Calculated mean nearest-neighbour distance and density of states near the Fermi level of films with (110) faces that contain tungsten

This table holds 19 films with (110) faces that contain tungsten. The mean nearest-neighbour distance and density of states near the Fermi level shown for each were calculated with PBEsol in VASP 6.6.1.

<table>
<tr><th>crystal</th><th>crystal structure</th><th>film</th><th>mean nearest-neighbour distance (Å)</th><th>DOS within 0.2 eV of the Fermi level (states/eV per atom)</th></tr>
<tr><td>TiWSi4(110)</td><td>F222</td><td>6.1 Å</td><td>2.444</td><td>0.618</td></tr>
<tr><td>W3Mo2(110)</td><td>C2/m</td><td>4.2 Å</td><td>2.468</td><td>0.992</td></tr>
<tr><td>W(110)</td><td>–</td><td>13 Å, W at the surface</td><td>2.688</td><td>0.620</td></tr>
<tr><td>TaW(110)</td><td>–</td><td>9 Å, Ta at the surface</td><td>2.728</td><td>0.606</td></tr>
<tr><td>TaWO4(110)</td><td>I4_1md</td><td>9.8 Å</td><td>1.954</td><td>0.293</td></tr>
<tr><td>InW(110)</td><td>–</td><td>9 Å, In at the surface</td><td>2.708</td><td>0.819</td></tr>
<tr><td>WAs(110)</td><td>I4_1md</td><td>3.5 Å</td><td>2.486</td><td>1.140</td></tr>
<tr><td>CoW2(110)</td><td>–</td><td>13 Å, Co at the surface</td><td>2.520</td><td>1.191</td></tr>
<tr><td>Ta2W3Si10(110)</td><td>–</td><td>11 Å, Ta at the surface</td><td>2.579</td><td>0.526</td></tr>
<tr><td>TiW6(110)</td><td>C2/m</td><td>13.0 Å</td><td>2.639</td><td>0.718</td></tr>
<tr><td>WP(110)</td><td>I4_1md</td><td>5.7 Å</td><td>2.376</td><td>0.793</td></tr>
<tr><td>W3Mo2Si10(110)</td><td>–</td><td>11 Å, Mo at the surface</td><td>2.538</td><td>0.432</td></tr>
<tr><td>WSi2(110)</td><td>–</td><td>11 Å, W at the surface</td><td>2.536</td><td>0.473</td></tr>
<tr><td>W2MoSi6(110)</td><td>I4/mmm</td><td>9.1 Å</td><td>2.523</td><td>0.457</td></tr>
<tr><td>Ti2W3(110)</td><td>–</td><td>11 Å, Ti at the surface</td><td>2.692</td><td>1.167</td></tr>
<tr><td>NiW(110)</td><td>P4/mmm</td><td>11.3 Å</td><td>2.553</td><td>0.917</td></tr>
<tr><td>WMo6(110)</td><td>C2/m</td><td>12.9 Å</td><td>2.622</td><td>0.777</td></tr>
<tr><td>WSnTe4(110)</td><td>Imma</td><td>8.4 Å</td><td>2.688</td><td>0.523</td></tr>
<tr><td>Nb2W3Si10(110)</td><td>–</td><td>11 Å, Nb at the surface</td><td>2.579</td><td>0.419</td></tr>
</table>

The density of states near the Fermi level ranges from 0.293 states/eV per atom for TaWO4(110) up to 1.191 states/eV per atom for CoW2(110). Mean nearest-neighbour distance does not follow density of states near the Fermi level here in any way I can make out. A mean density of states near the Fermi level of 0.487 states/eV per atom holds for the 6 crystals that contain silicon, and one of 0.812 states/eV per atom for all others.